# Formation energy, degree of spin polarisation near the Fermi level and net spin moment per atom of crystals of two elements

The table lists the formation energy, degree of spin polarisation near the Fermi level and net spin moment per atom of 14 crystals of two elements, as calculated with PBE in VASP.

| crystal | structure | formation energy (eV/atom) | degree of spin polarisation (%) | net moment per atom (μB) |
|---|---|---|---|---|
| Ni7Pt | Fm-3m | -0.0302 | 77 | 0.61 |
| FeNi6 | C2/m | -0.0286 | 73 | 0.91 |
| Fe2Co5 | C2/m | 0.0206 | 67 | 1.90 |
| FeNi | WC type | 0.0085 | 59 | 1.61 |
| Fe3Pd2 | P4/mmm | -0.0254 | 56 | 1.83 |
| Co2Cu | CdI2 type | 0.0719 | 55 | 1.08 |
| Mn3Fe2 | I4/mmm | 0.0929 | 49 | 1.43 |
| MnFe3 | P2/m | 0.0530 | 46 | 1.84 |
| CrSi | P6_3/mmc | 0.4567 | 45 | 0.95 |
| Fe3Pt2 | P4/mmm | -0.1681 | 41 | 1.84 |
| YNi5 | P6/mmm | -0.3302 | 34 | 0.24 |
| MnCo3 | Cmmm | 0.1119 | 30 | 1.90 |
| Fe4P | P-43m | 0.5231 | 24 | 1.53 |
| TiCu | Pmma | -0.0659 | 4 | 0.19 |

The formation energy and the degree of spin polarisation near the Fermi level do not appear to be related in any clear way here. The 4 crystals that contain nickel have a mean degree of spin polarisation near the Fermi level of 61 %, the others one of 42 %. The degree of spin polarisation near the Fermi level ranges from 4 % for TiCu to 77 % for Ni7Pt.